The values in this table come from PBE calculations in the unnamed code and cover the density, elastic constant C44 and transverse speed of sound of 9 crystals of space group P4/mmm that contain oxygen.

\begin{tabular}{lrrr}
\hline
crystal & density (g/cm³) & C44 (GPa) & transverse speed of sound (km/s) \\
\hline
HfAl2SnO6 & 7.20 & 126.3 & 4.018 \\
K2TaVO6 & 5.52 & 106.2 & 4.665 \\
Ba2SrHf3O9 & 7.85 & 84.5 & 3.521 \\
SrSn2PbO6 & 7.49 & 78.2 & 3.345 \\
ZrTiPb2O6 & 7.91 & 77.0 & 3.236 \\
ScPb2SbO6 & 8.16 & 76.2 & 3.086 \\
BaSrPb2O6 & 7.59 & 38.3 & 2.656 \\
BaSnSeO2 & 6.09 & 27.6 & 2.755 \\
LaZr2CuO6 & 5.71 & 19.8 & 2.849 \\
\hline
\end{tabular}

Of all entries, ScPb2SbO6 reaches the highest density (8.16 g/cm³), while K2TaVO6 shows the lowest (5.52 g/cm³). The transverse speed of sound does not follow the density in any clear way here. Averaged over the 4 crystals that contain lead, the density is 7.79 g/cm³, compared with 6.47 g/cm³ for the rest.

The densities from PBE tend to be slightly low because the method usually gives slightly larger volumes than measured.